## Results for crystals of space group R-3m: mean nearest-neighbour distance, bulk modulus and transverse speed of sound

Calculated mean nearest-neighbour distance, bulk modulus and transverse speed of sound are given for 18 crystals of space group R-3m. The calculations used MACE-MPA-0 and were run in MACE.

| crystal | mean nearest-neighbour distance (Å) | bulk modulus (GPa) | transverse speed of sound (km/s) |
|---|---|---|---|
| LaSm | 3.678 | 29 | 1.688 |
| RbPt2S3 | 2.545 | 30 | 1.435 |
| MnCdTe2 | 2.941 | 47 | 1.686 |
| Cd2SeS | 2.796 | 64 | 2.118 |
| Ce2AsP | 2.922 | 65 | 2.698 |
| AgAsS2 | 2.650 | 69 | 2.020 |
| SiGe | 2.400 | 78 | 3.494 |
| Mo3Sb2 | 2.729 | 94 | 1.832 |
| GaAuO2 | 2.055 | 132 | 2.221 |
| Zr2V3Mn | 2.665 | 137 | 2.457 |
| Ni3RuSi8 | 2.361 | 158 | 2.670 |
| VCdN2 | 2.147 | 174 | 2.511 |
| CoNi2IrSi8 | 2.340 | 176 | 2.834 |
| Fe2Ni3 | 2.517 | 176 | 3.004 |
| Ta2Al3Pt | 2.636 | 209 | 2.962 |
| Sc4VN5 | 2.187 | 213 | 5.711 |
| CrAl2B6 | 1.885 | 278 | 5.309 |
| Hf2Ta3N5 | 2.222 | 318 | 2.290 |

The mean nearest-neighbour distance and the bulk modulus broadly move in opposite directions: a larger mean nearest-neighbour distance usually comes with a lower bulk modulus. A counterexample is Ta2Al3Pt against GaAuO2: its mean nearest-neighbour distance is larger (2.636 Å against 2.055 Å), but its bulk modulus of 209 GPa is higher than the 132 GPa of GaAuO2. The largest mean nearest-neighbour distance in the table belongs to LaSm (3.678 Å), the smallest to CrAl2B6 (1.885 Å).